# Density of states near the Fermi level and mean nearest-neighbour distance of films that contain titanium

Below are 10 films that contain titanium. For each one, the table shows the density of states near the Fermi level and mean nearest-neighbour distance that come out of our PBEsol calculations in Quantum ESPRESSO 7.5.

| crystal | crystal structure | film | DOS within 0.2 eV of the Fermi level (states/eV per atom) | mean nearest-neighbour distance (Å) |
|---|---|---|---|---|
| TiS(10-10) | NiAs type | 8.3 Å | 1.13 | 2.38 |
| ZrTi2C(11-20) | P6_3/mmc | 7.6 Å | 0.95 | 2.25 |
| Ti2CO(11-20) | R-3m | 7.5 Å | 0.46 | 2.04 |
| Ti3In(0001) | – | 7 Å, In at the surface | 2.21 | 2.85 |
| TiGe2(001) | Fddd | 6.5 Å | 1.05 | 2.64 |
| Ti2Ir2Si3Ge(010) | – | 9 Å, Ge at the surface | 0.66 | 2.40 |
| Ti4NbN5(001) | Immm | 7.5 Å | 0.57 | 2.01 |
| Ti4VCN4(001) | Immm | 14.9 Å | 0.40 | 2.05 |
| TiVSiGe(100) | – | 7 Å, V at the surface | 0.77 | 2.46 |
| TiSe(100) | Pnma | 12.8 Å | 0.96 | 2.53 |

Density of states near the Fermi level and mean nearest-neighbour distance tend to move together here: a higher density of states near the Fermi level usually comes with a larger mean nearest-neighbour distance. One exception shows up with TiS(10-10) and TiVSiGe(100): TiS(10-10) has the higher density of states near the Fermi level (1.13 states/eV per atom against 0.77 states/eV per atom), and still its mean nearest-neighbour distance is smaller, 2.38 Å against 2.46 Å. Of all these crystals, Ti4NbN5(001) shows the smallest mean nearest-neighbour distance at 2.01 Å, while Ti3In(0001) reaches 2.85 Å, the largest mean nearest-neighbour distance here.